### Crystals of space group P3m1 that contain selenium: calculated bulk modulus, volume per atom, band gap and density

Using the unnamed code at the PBE level, the bulk modulus, volume per atom, band gap and density were computed for 8 crystals of space group P3m1 that contain selenium, and the table below reports them.

```
crystal       bulk modulus (GPa)  volume per atom (Å³)  band gap (eV)  density (g/cm³)
MgZnSeS                     54.0                 23.39           1.66              3.6
Zn6TeSe4S                   54.9                 23.95           0.34              5.0
Cd2Hg2SeS3                  48.5                 27.39           0.00              6.1
YAuSe2                      31.3                 27.87           0.00              6.6
ZnCd3Hg2Se5S                45.6                 28.44           0.00              6.0
Cd6TeSe4S                   43.3                 30.14           0.00              5.3
Hg6TeSe4S                   41.2                 31.04           0.00              7.5
Hg3Te2Se                    36.3                 34.72           0.00              7.5
```

The density grows steadily through the series Zn6TeSe4S 5.0 g/cm³, Cd6TeSe4S 5.3 g/cm³, Hg6TeSe4S 7.5 g/cm³, where one element is replaced by the next one down its group. In general, a higher density goes along with a lower bulk modulus in these crystals, with some exceptions. The comparison between Cd2Hg2SeS3 and Cd6TeSe4S departs from this pattern, since Cd2Hg2SeS3 has the higher density, 6.1 g/cm³ against 5.3 g/cm³, while its bulk modulus is higher, 48.5 GPa against 43.3 GPa. Band gaps calculated with PBE are usually smaller than measured ones.